### A survey of distance to the site's neighbours and density of states near the Fermi level in point defects in crystals that contain tellurium

For 9 point defects in crystals that contain tellurium, we collect here the distance to the site's neighbours and density of states near the Fermi level as calculated with PBE+D3(BJ) using VASP.

```
crystal      crystal structure                                            defect  mean distance to neighbours (Å)  DOS within 0.4 eV of the Fermi level (states/eV per atom)
ZnCu5Te2S4                P3m1                                           8.33% P                             2.21                                                      0.415
Hf4Te3Se3S2               P3m1                         P-doped, cell of 36 atoms                             2.51                                                      0.219
Hf2Te3Se                  P3m1                         P-doped, cell of 24 atoms                             2.56                                                      0.408
ZrTe2                CdI2 type  25% Ta, +1.5% biaxial strain in the (0001) plane                             2.83                                                      0.429
NbTe2                     C2/m                        Ta-doped, cell of 27 atoms                             2.83                                                      0.407
ZrHfTe2Se2                P2/m                                            25% Sb                             2.90                                                      0.332
ZrSnTe4                  P-3m1                        Sb-doped, cell of 24 atoms                             2.97                                                      0.467
Y2Te5                     Cmcm                        Se-doped, cell of 28 atoms                             3.13                                                      0.217
HfWTe2S2                 P-6m2                         P-doped, cell of 24 atoms                             3.28                                                      0.404
```

Among these crystals, P-doped HfWTe2S2 has the largest distance to the site's neighbours at 3.28 Å, while ZnCu5Te2S4 with 8.33% P has the smallest at 2.21 Å. We find no consistent pattern linking the density of states near the Fermi level to the distance to the site's neighbours in this table. The density of states near the Fermi level of ZnCu5Te2S4 with 8.33% P, 0.415 states/eV per atom, is close to that of Ta-doped NbTe2, 0.407 states/eV per atom. Their distance to the site's neighbours values, however, are clearly apart (2.21 Å for ZnCu5Te2S4 with 8.33% P and 2.83 Å for Ta-doped NbTe2).